The table below lists the density, volume per atom and formation energy of 11 crystals that contain niobium, all calculated with LDA in VASP 6.6.1.

| crystal | structure | density (g/cm³) | volume per atom (Å³) | formation energy (eV/atom) |
|---|---|---|---|---|
| TaNb2W5 | I4/mmm | 16.6 | 16.0 | -0.0677 |
| Ta3Nb2C5 | C2/m | 12.1 | 10.8 | -0.6574 |
| TaNbC2 | Imma | 11.4 | 10.8 | -0.6525 |
| TaNb2N3 | Immm | 10.9 | 10.4 | -1.3887 |
| NbCo2 | cubic Laves | 9.8 | 11.9 | -0.2400 |
| TaNbSiC | Pmm2 | 9.3 | 14.0 | -0.2054 |
| NbBiC2 | P6_3mc | 7.4 | 18.4 | 0.8430 |
| ScHf2NbO8 | Cmm2 | 7.3 | 11.8 | -3.6970 |
| Ti5Nb3 | Pm | 6.5 | 16.5 | 0.0885 |
| Ta2NbAl9 | C2/m | 6.3 | 15.3 | -0.3716 |
| TiTaNbAl9 | Cm | 5.1 | 15.3 | -0.4021 |

Crystals with a larger volume per atom tend to have a higher formation energy as well. One pair that goes against it is TiTaNbAl9 and NbCo2. Although TiTaNbAl9 has the larger volume per atom, 15.3 Å³ compared with 11.9 Å³, its formation energy of -0.4021 eV/atom is lower than the -0.2400 eV/atom of NbCo2. At the top stands NbBiC2, whose formation energy of 0.8430 eV/atom is the highest in the table. At the other end lies ScHf2NbO8, at -3.6970 eV/atom.